For this table I ran MACE with MACE-MPA-0 on 11 crystals that contain germanium and took their maximum zone-centre phonon frequency without LO shift and transverse speed of sound from the output. The mean atomic mass is not something I calculated. It follows directly from the formula.

| crystal | max. phonon at Γ, no LO shift (cm⁻¹) | mean atomic mass (u) | transverse speed of sound (km/s) |
|---|---|---|---|
| HfSiGe2O8 (P-1) | 819 | 40 | 4.4 |
| BaSrGe2O6 (Fm-3m) | 658 | 47 | 4.2 |
| MgGeN2 (P3m1) | 786 | 31 | 4.0 |
| TiNbGe (P-62m) | 314 | 71 | 3.6 |
| NbGeO4 (R-3m) | 562 | 38 | 3.6 |
| Li2Sc2SiGe3O12 (P1) | 929 | 27 | 3.4 |
| Co2NiRuGe4 (Pm) | 258 | 71 | 2.7 |
| HfCoSi2Ge2 (R3m) | 378 | 73 | 2.7 |
| Zr2Ni2SiGe3 (Pm) | 323 | 68 | 2.5 |
| HfTaCo4Ge4 (Cmmm) | 341 | 89 | 2.3 |
| GeSn2S3 (P-3m1) | 237 | 68 | 2.2 |

The maximum zone-centre phonon frequency without LO shift ranges from 237 cm⁻¹ for GeSn2S3 up to 929 cm⁻¹ for Li2Sc2SiGe3O12. There is a loose tendency for crystals with a higher maximum zone-centre phonon frequency without LO shift to have a lower mean atomic mass.

HfTaCo4Ge4 and GeSn2S3 don't fit the trend. Although HfTaCo4Ge4 has the higher maximum zone-centre phonon frequency without LO shift (341 cm⁻¹ versus 237 cm⁻¹), its mean atomic mass is higher: 89 u against 68 u. The 4 crystals that contain oxygen have a mean maximum zone-centre phonon frequency without LO shift of 742 cm⁻¹. For the others it is 377 cm⁻¹.